**Crystals of space group C2: calculated band gap and density**

The table lists the band gap and density of 13 crystals of space group C2, calculated with PBEsol in VASP 6.6.1. The mean atomic mass is not a calculated result but follows from the formula.

| crystal | band gap (eV) | density (g/cm³) | mean atomic mass (u) |
|---|---|---|---|
| BiSbTe2Se | 0.00 | 7.241 | 133.0 |
| BiSbSe3 | 0.32 | 6.981 | 113.5 |
| In8NiAg3 | 0.00 | 8.669 | 108.4 |
| Ta3NbN4 | 0.47 | 13.477 | 86.5 |
| AlAgSiTe2Se2 | 1.44 | 5.101 | 82.3 |
| Ti3TaSi4Ge4 | 0.00 | 6.832 | 60.6 |
| Zr2Hf2TiAlN6 | 0.00 | 8.965 | 58.2 |
| KCrBi2O7 | 0.00 | 5.348 | 56.5 |
| Zn4SiSn3P8 | 1.06 | 4.338 | 55.8 |
| Mg2Zn3HgO6 | 0.59 | 5.925 | 45.1 |
| YAl2Ga2InN6 | 1.44 | 5.277 | 40.1 |
| HfSi3O8 | 5.19 | 3.012 | 32.6 |
| ScGa2InB4N8 | 2.48 | 5.374 | 28.4 |

Almost the same density (5.348 g/cm³ for KCrBi2O7, 5.374 g/cm³ for ScGa2InB4N8) goes with a clearly different band gap (0.00 eV against 2.48 eV). In this table, the band gap tends to fall as the density rises.

Ta3NbN4 has a higher density than Ti3TaSi4Ge4 (13.477 g/cm³ against 6.832 g/cm³), yet its band gap is larger: 0.47 eV against 0.00 eV. For the 4 crystals that contain silicon, the mean band gap comes to 1.92 eV. The remaining crystals average 0.59 eV.

PBEsol usually underestimates band gaps compared with measurement.